Poisson's ratio and mean nearest-neighbour distance of crystals of space group C2/m

We calculated the Poisson's ratio and mean nearest-neighbour distance of 10 crystals of space group C2/m with MACE-MPA-0+D3(BJ). The runs were done in MACE. The table shows the results.

| crystal | Poisson's ratio | mean nearest-neighbour distance (Å) |
|---|---|---|
| LiBiI4 | 0.256 | 3.00 |
| LiBiBr4 | 0.269 | 2.78 |
| LiBiCl4 | 0.242 | 2.62 |
| HfSn4S10 | 0.257 | 2.56 |
| SiSn3S8 | 0.263 | 2.43 |
| GaAgCl4 | 0.308 | 2.43 |
| Y6TaNbO14 | 0.271 | 2.10 |
| Sc2AlAg3O6 | 0.326 | 2.01 |
| Zn2AlGaIn2O8 | 0.312 | 2.00 |
| ScAl2Ag3O6 | 0.317 | 2.00 |

- Crystals with a larger mean nearest-neighbour distance mostly have a lower Poisson's ratio.
- One exception is LiBiBr4. It has a larger mean nearest-neighbour distance than HfSn4S10 (2.78 Å against 2.56 Å), but a higher Poisson's ratio (0.269 against 0.257).
- The Poisson's ratio ranges from 0.242 for LiBiCl4 to 0.326 for Sc2AlAg3O6.
- Consider LiBiCl4 0.242, LiBiBr4 0.269, LiBiI4 0.256. One element goes down a group from each crystal to the next. The Poisson's ratio does not change in one direction.